What follows is a table of 11 crystals that contain hafnium together with their effective electron mass and band gap. The values are not measured but calculated, using GLLB-SC as implemented in GPAW. It should be said that the structures were not relaxed in these calculations but had been relaxed beforehand with PBE. The mean atomic mass in the table is not a result of the calculations but follows directly from the chemical formula.

| crystal | structure | electron mass (mₑ) | band gap (eV) | mean atomic mass (u) |
|---|---|---|---|---|
| Li8HfO6 | R-3 | 0.67 | 8.8 | 22.0 |
| HfSi2O6 | C222 | 0.61 | 9.1 | 36.7 |
| Zr2HfTiO8 | Cm | 1.56 | 5.2 | 44.7 |
| HfGeO4 | I4_1/a | 0.49 | 6.7 | 52.5 |
| ZrHfO4 | P-4m2 | 1.14 | 7.4 | 55.6 |
| ZrHfO4 | P2_1 | 1.68 | 6.7 | 55.6 |
| Hf3Ge3N8 | R3 | 0.33 | 2.3 | 61.8 |
| ZrHf3O8 | P4/mmm | 1.05 | 6.3 | 62.9 |
| BaSrHf2O6 | P4/mmm | 0.57 | 6.7 | 67.8 |
| HfSn3C4 | P-43m | 0.39 | 2.9 | 72.8 |
| MgHfAs2 | I-42d | 0.80 | 2.3 | 88.2 |

The 8 crystals that contain oxygen have a mean band gap of 7.1 eV, whereas the others average 2.5 eV. Comparing the band gap with the mean atomic mass, one finds that a larger band gap goes with a lower mean atomic mass in most of the table. The tendency does not hold everywhere. Compared with Zr2HfTiO8, BaSrHf2O6 has the larger band gap (6.7 eV against 5.2 eV) but a mean atomic mass that is higher, 67.8 u against 44.7 u.